The table below lists the mean nearest-neighbour distance, minimum direct gap and surface energy of 11 films that contain hafnium, calculated with PBE in VASP.

```
crystal,crystal structure,film,mean nearest-neighbour distance (Å),minimum direct gap (eV),surface energy (J/m²)
HfSiO4(001),I4_1/a,7.9 Å,1.7415,4.662,0.9
ZrHfO4(010),P2_1/c,9.8 Å,2.0108,4.045,1.1
HfO2(001),Pbca,15.3 Å,2.0578,3.707,1.6
HfTiO4(110),I4_1/amd,9.6 Å,1.8699,3.107,0.8
HfSnO4(010),P2_1/m,7.0 Å,1.9987,2.886,1.0
HfPbS3(010),Pnma,7.6 Å,2.4519,1.990,0.4
HfSnS4(110),Imma,5.2 Å,2.4113,1.239,0.3
MgHfN2(110),I-42d,3.4 Å,1.9611,1.221,1.6
HfGeO4(10-10),P6_3mc,5.2 Å,1.7844,1.040,1.1
HfSiC2(11-20),R3m,9.9 Å,1.9371,0.893,1.4
HfC(0001),P6_3/mmc,9.3 Å,2.2210,0.504,1.6
```

Within this set, the minimum direct gap offers no reliable guide to the mean nearest-neighbour distance. Of all entries, HfPbS3(010) has the largest mean nearest-neighbour distance and HfSiO4(001) the smallest mean nearest-neighbour distance, at 2.4519 Å and 1.7415 Å respectively.